## Table of ionisation energy and band gap for sheets that contain zinc

For 12 sheets that contain zinc, the table shows the ionisation energy and band gap. These were obtained from PBEsol calculations in GPAW.

```
crystal,ionisation energy (eV),band gap (eV)
ZnSnI6,6.1,0.92
Zn3NiBr8,6.3,0.95
ZnBi2S4,6.0,1.12
ZnGa2S4,5.2,1.13
ZnGeBr6,6.9,1.53
ZnCdBr4,7.0,3.40
CaZnBr4,7.3,3.40
ZnBr2,7.0,3.48
Mg2Zn2Br7Cl,7.2,3.67
ZnCdF4,8.8,3.98
ZnCdCl4,7.8,4.14
ZnCl2,7.7,4.63
```

As a tendency, the ionisation energy is higher in crystals whose band gap is larger. This does not hold for every pair. ZnGa2S4 and ZnSnI6 go against this tendency. The band gap of ZnGa2S4 is larger, 1.13 eV against 0.92 eV. Yet its ionisation energy is lower, 5.2 eV against 6.1 eV. At the top of the range in ionisation energy stands ZnCdF4, with 8.8 eV. At the bottom stands ZnGa2S4, with 5.2 eV.